**Work function and density of states near the Fermi level in a set of films with (010) faces**

Here we have 17 films with (010) faces, and for each of them the work function and density of states near the Fermi level as calculated with PBE. The calculations were run in Quantum ESPRESSO.

```
crystal         crystal structure                     film  work function (eV)  DOS within 0.2 eV of the Fermi level (states/eV per atom)
ZrTi5N6(010)                 C2/m                    4.6 Å               3.361                                                      0.495
Hf2Ti2CN(010)                Cmmm                   11.4 Å               3.488                                                      0.817
ZrSi(010)                    Pnma                    7.6 Å               3.534                                                      0.475
HfWO4(010)                   Cmmm                   14.0 Å               3.550                                                      0.740
TiSi(010)                    Cmmm                   12.7 Å               3.572                                                      0.678
TiMoSi2(010)                    –   8 Å, Mo at the surface               4.210                                                      0.775
Ru2SbP(010)                Pmn2_1                   12.9 Å               4.356                                                      0.740
TiNbO4(010)                  Cmmm                   13.6 Å               4.398                                                      0.590
HfTiSi4(010)                 Amm2                    5.4 Å               4.495                                                      0.816
VMoGe4(010)                P2_1/m                    6.9 Å               4.498                                                      0.750
RhSi(010)                       –   9 Å, Rh at the surface               4.549                                                      0.311
W4Mo(010)                    Fmmm                    6.8 Å               4.832                                                      0.942
NiSi(010)                    Pmmn                    9.9 Å               4.875                                                      0.380
Zr3Pd2Si5(010)                  –  10 Å, Pd at the surface               4.966                                                      0.441
TaWO4(010)                   Cmmm                    3.6 Å               5.091                                                      0.474
CoNiB2(010)                Pmc2_1                    3.9 Å               5.207                                                      1.018
TiIrO4(010)                  Cmmm                    9.8 Å               5.839                                                      0.525
```

The work function and the density of states near the Fermi level do not appear to be connected in any evident way here. Of all the crystals listed, CoNiB2(010) has the highest density of states near the Fermi level (1.018 states/eV per atom) and RhSi(010) the lowest (0.311 states/eV per atom).